## Antimony vacancies and their calculated defect formation energy and outward shift of the neighbours

The defect formation energy and outward shift of the neighbours given below for 21 antimony vacancies come from calculations with SevenNet-l3i5 in SevenNet.

```
crystal         crystal structure                                                       defect  defect formation energy (eV)  mean outward shift of neighbours (Å)
GaAlSb2                      P3m1                   Sb vacancy (site 2 of 6), cell of 35 atoms                         2.318                                −0.655
Al4InSb5                      R3m                   Sb vacancy (site 3 of 5), cell of 29 atoms                         1.794                                −0.642
AlBSbN                        R3m                                 Sb vacancy, cell of 27 atoms                        −0.234                                −0.584
GaSb                  zinc blende                                 Sb vacancy, cell of 31 atoms                         1.671                                −0.392
In4SbP3                     P-43m                                 Sb vacancy, cell of 31 atoms                         1.764                                −0.392
Ga4In2Sb3P3                  Pmm2                   Sb vacancy (site 2 of 2), cell of 23 atoms                         1.269                                −0.269
AlGa2InBiSbAs2                 Pm                                 Sb vacancy, cell of 31 atoms                         1.486                                −0.258
Al2GaIn2Sb5                   R3m         Sb vacancy (next to 1 Al and 3 Ga), cell of 29 atoms                         2.148                                −0.234
AlGa4InSb6                   P3m1                   Sb vacancy (site 1 of 6), cell of 35 atoms                         1.934                                −0.233
Al2GaIn3Sb6                 P-4m2                   Sb vacancy (site 3 of 3), cell of 23 atoms                         2.227                                −0.229
CrSb2                      I4/mcm                                 Sb vacancy, cell of 23 atoms                         0.378                                −0.021
CdSbO3                         R3                   Sb vacancy (site 1 of 2), cell of 29 atoms                         1.848                                 0.024
Zr2CuSb3                    P-4m2                   Sb vacancy (5-fold site), cell of 23 atoms                         2.015                                 0.036
Na2SrCdSb2                 Pmc2_1   Sb vacancy (next to 2 Cd, 6 Na and 1 Sr), cell of 23 atoms                         1.303                                 0.101
Mg3Sb2P4                    P-43m                   Sb vacancy (site 2 of 2), cell of 35 atoms                        −0.493                                 0.134
Sb2Te2Se                        –  Sb vacancy (next to 3 Se and 3 Te), sheet, cell of 34 atoms                         0.902                                 0.165
CoSb3                        Im-3                                 Sb vacancy, cell of 31 atoms                         2.121                                 0.187
BSb                   zinc blende                                 Sb vacancy, cell of 31 atoms                         4.894                                 0.253
Sc2Sb2Te3Se3                    –            Sb vacancy (3-fold site), sheet, cell of 19 atoms                         1.054                                 0.396
PbSbBrO2                     I4mm                                 Sb vacancy, cell of 24 atoms                         3.625                                 0.515
AlB5Sb6                      P3m1                   Sb vacancy (site 3 of 6), cell of 47 atoms                         1.941                                 1.001
```

The outward shift of the neighbours does not follow the defect formation energy in any evident way here. The Sb vacancy in AlGa4InSb6 and the Sb vacancy in AlB5Sb6 differ little in defect formation energy, at 1.934 eV and 1.941 eV, but clearly in outward shift of the neighbours, at −0.233 Å and 1.001 Å. The Sb vacancy in AlB5Sb6 stands out with the largest outward shift of the neighbours, 1.001 Å, whereas the smallest value, −0.655 Å, is found for the Sb vacancy in GaAlSb2. The 7 crystals that contain gallium have a mean outward shift of the neighbours of −0.324 Å, compared with 0.084 Å for the others.